Calculated values of mean nearest-neighbour distance, effective electron mass and electron affinity are given below for 12 single layers. All were obtained with PBE in GPAW.

| crystal | mean nearest-neighbour distance (Å) | electron mass (mₑ) | electron affinity (eV) |
|---|---|---|---|
| ZnCdF4 | 2.1098 | 0.56 | 4.9 |
| ZrHfTiS6 | 2.4814 | 0.55 | 5.5 |
| Ga2In6Se5S3 | 2.5433 | 0.20 | 4.5 |
| WSe2 | 2.5476 | 0.34 | 3.5 |
| In2SeS | 2.6127 | 0.21 | 3.8 |
| ZnSnBr6 | 2.6511 | 1.09 | 5.2 |
| CdSnBr6 | 2.6791 | 1.46 | 5.2 |
| HgSnBr6 | 2.6857 | 1.34 | 5.2 |
| BiCl3 | 2.7513 | 0.81 | 4.4 |
| AsI3 | 2.8941 | 0.47 | 4.0 |
| InI | 3.2392 | 0.24 | 2.7 |
| TlI | 3.3289 | 0.29 | 2.6 |

The effective electron mass is largest for CdSnBr6, with 1.46 mₑ, and smallest for Ga2In6Se5S3, with 0.20 mₑ. A larger electron affinity mostly goes with a larger effective electron mass. The tendency does not hold for Ga2In6Se5S3 compared with WSe2. With electron affinity values of 4.5 eV and 3.5 eV, their effective electron masses are 0.20 mₑ and 0.34 mₑ, so the effective electron mass of Ga2In6Se5S3 is smaller.